We computed the elastic constant C11 and Young's modulus of 7 crystals of space group R3m at the r2SCAN level in VASP, and the table gathers the values.

| crystal | C11 (GPa) | Young's modulus (GPa) |
|---|---|---|
| MgSnN2 | 246 | 161 |
| CsClO3 | 38 | 26 |
| GaInAs2 | 113 | 89 |
| GaInSb2 | 86 | 67 |
| RbClO3 | 44 | 31 |
| GaInP2 | 138 | 108 |
| GaCdAsSe | 100 | 74 |

MgSnN2 has the highest Young's modulus in the table, at 161 GPa, and CsClO3 has the lowest Young's modulus, at 26 GPa. Sorting the crystals by elastic constant C11 gives exactly the same order as sorting them by Young's modulus, with no exceptions. Down the group, the Young's modulus decreases without interruption: GaInP2 108 GPa, GaInAs2 89 GPa, GaInSb2 67 GPa.